Calculated maximum atomic spin moment and gap between filled and empty levels of point defects in crystals that contain nitrogen

Listed are 10 point defects in crystals that contain nitrogen together with their maximum atomic spin moment and gap between filled and empty levels. The numbers come from calculations with HSE06, run in VASP. Be aware that the structures were not relaxed with the same method. The relaxation was done earlier with PBEsol.

```
crystal	crystal structure	defect	max. spin moment of an atom (μB)	gap between filled and empty levels (eV)
Si3Ge3N8	R3	C-doped, cell of 28 atoms	0.378	2.392
LiH2N	I-4	N vacancy, cell of 31 atoms	0.070	1.293
ScAl3N4	Pm	6.25% Si	0.217	1.072
AlGaInN3	P3m1	In vacancy (site 2 of 2), cell of 35 atoms	0.545	0.568
Al3In5N8	Cm	In vacancy (site 3 of 5), cell of 31 atoms	0.581	0.356
GaIn5As2N4	P31m	Si-doped, cell of 36 atoms	0.207	0.321
Ge3N4	Fd-3m	C-doped, cell of 28 atoms	0.304	0.000
YAl7N8	Cmmm	12.5% C	0.286	0.000
AlN	rock salt	C-doped, cell of 32 atoms	0.202	0.000
Th2SeN2	I4/mmm	As-doped, cell of 25 atoms	0.295	0.000
```

The largest maximum atomic spin moment in the table belongs to the In vacancy in Al3In5N8, at 0.581 μB. At the other end, the N vacancy in LiH2N has the smallest maximum atomic spin moment, at 0.070 μB. The gap between filled and empty levels does not appear to depend in any clear way on the maximum atomic spin moment for these crystals. Among these crystals, 3 contain indium. Their mean maximum atomic spin moment is 0.444 μB, while the rest have a mean maximum atomic spin moment of 0.250 μB.